### Table of minimum direct gaps for crystals of space group P6_3mc

For 10 crystals of space group P6_3mc, the minimum direct gaps were calculated with LDA (VWN), using FLEUR, and are collected in the table below. All crystal structures had first been relaxed with PBE+D3(BJ), and the calculations start from these. The mean atomic mass in the table is fixed by the formula of each crystal, so no calculation is needed for it.

| crystal | minimum direct gap (eV) | mean atomic mass (u) |
|---|---|---|
| BiTeCl | 1.083 | 124.0 |
| WTeS | 1.429 | 114.5 |
| MoTeSe | 1.292 | 100.8 |
| CaI2 | 3.931 | 98.0 |
| GaInSe2 | 0.213 | 85.6 |
| HfS2 | 1.687 | 80.9 |
| GaInS2 | 0.749 | 62.2 |
| SnS2 | 1.233 | 60.9 |
| GaS | 1.301 | 50.9 |
| SnO2 | 1.507 | 50.2 |

Comparing the minimum direct gap with the mean atomic mass, no clear pattern appears in these data. Among the crystals, 3 contain gallium. Their mean minimum direct gap is 0.754 eV, while the other crystals have a mean of 1.737 eV. MoTeSe and GaS have nearly the same minimum direct gap (1.292 eV and 1.301 eV), but clearly different values of mean atomic mass: 100.8 u and 50.9 u. Of the crystals in the table, CaI2 has the largest minimum direct gap (3.931 eV) and GaInSe2 has the smallest minimum direct gap (0.213 eV).